# Computed values of density of states near the Fermi level and mean nearest-neighbour distance for crystals of space group I4/mmm

The density of states near the Fermi level and mean nearest-neighbour distance of 11 crystals of space group I4/mmm were obtained from vdW-DF3-opt2 calculations run in Quantum ESPRESSO 7.5, and the results are tabulated here.

| crystal | DOS within 0.2 eV of the Fermi level (states/eV per atom) | mean nearest-neighbour distance (Å) |
|---|---|---|
| TaAl3 | 0.2 | 2.73 |
| AlCd2Cu5 | 0.2 | 2.56 |
| AlCu5Hg2 | 0.3 | 2.57 |
| Zn2AlCu5 | 0.3 | 2.56 |
| AgAu3 | 0.3 | 2.90 |
| AlCu5Au2 | 0.3 | 2.55 |
| CuAuSn | 0.3 | 2.69 |
| Sr2WO4 | 0.3 | 2.13 |
| InAuSn | 0.4 | 2.86 |
| CoGe2 | 0.6 | 2.53 |
| AgPd3 | 1.4 | 2.77 |

No clear relation between the density of states near the Fermi level and the mean nearest-neighbour distance was seen in this table. No crystal in the table had a mean nearest-neighbour distance above that of AgAu3, which was 2.90 Å, or below that of Sr2WO4, which was 2.13 Å.